Calculated densities of states near the Fermi level for crystals of space group P-6m2

The table lists 10 crystals of space group P-6m2 together with their densities of states near the Fermi level, as calculated with r2SCAN+rVV10 in VASP 6.6.1. For the geometry, we relied on structures relaxed earlier with r2SCAN+D3(BJ). Unlike the other columns, the mean atomic mass comes straight from the formula rather than from the calculations.

```json
[
  {"crystal": "CdSnTeSe", "DOS within 0.2 eV of the Fermi level (states/eV per atom)": 0.2, "mean atomic mass (u)": 109},
  {"crystal": "ZnSiN2", "DOS within 0.2 eV of the Fermi level (states/eV per atom)": 0.3, "mean atomic mass (u)": 30},
  {"crystal": "ReMoTe2S2", "DOS within 0.2 eV of the Fermi level (states/eV per atom)": 0.3, "mean atomic mass (u)": 100},
  {"crystal": "TaMoSe2S2", "DOS within 0.2 eV of the Fermi level (states/eV per atom)": 0.5, "mean atomic mass (u)": 83},
  {"crystal": "CdSiN2", "DOS within 0.2 eV of the Fermi level (states/eV per atom)": 0.5, "mean atomic mass (u)": 42},
  {"crystal": "MgSiN2", "DOS within 0.2 eV of the Fermi level (states/eV per atom)": 0.5, "mean atomic mass (u)": 20},
  {"crystal": "NaGaS2", "DOS within 0.2 eV of the Fermi level (states/eV per atom)": 0.6, "mean atomic mass (u)": 39},
  {"crystal": "TaInSe4", "DOS within 0.2 eV of the Fermi level (states/eV per atom)": 0.8, "mean atomic mass (u)": 102},
  {"crystal": "YTaSe4", "DOS within 0.2 eV of the Fermi level (states/eV per atom)": 1.1, "mean atomic mass (u)": 98},
  {"crystal": "NbTeS", "DOS within 0.2 eV of the Fermi level (states/eV per atom)": 1.1, "mean atomic mass (u)": 84}
]
```

Knowing the mean atomic mass of a crystal in this table tells us little about its density of states near the Fermi level. Splitting the table, we find a mean density of states near the Fermi level of 0.8 states/eV per atom for the 3 crystals that contain tantalum and 0.5 states/eV per atom for the others. The mean atomic mass barely separates TaMoSe2S2 from NbTeS, at 83 u and 84 u, while the density of states near the Fermi level does, at 0.5 states/eV per atom and 1.1 states/eV per atom.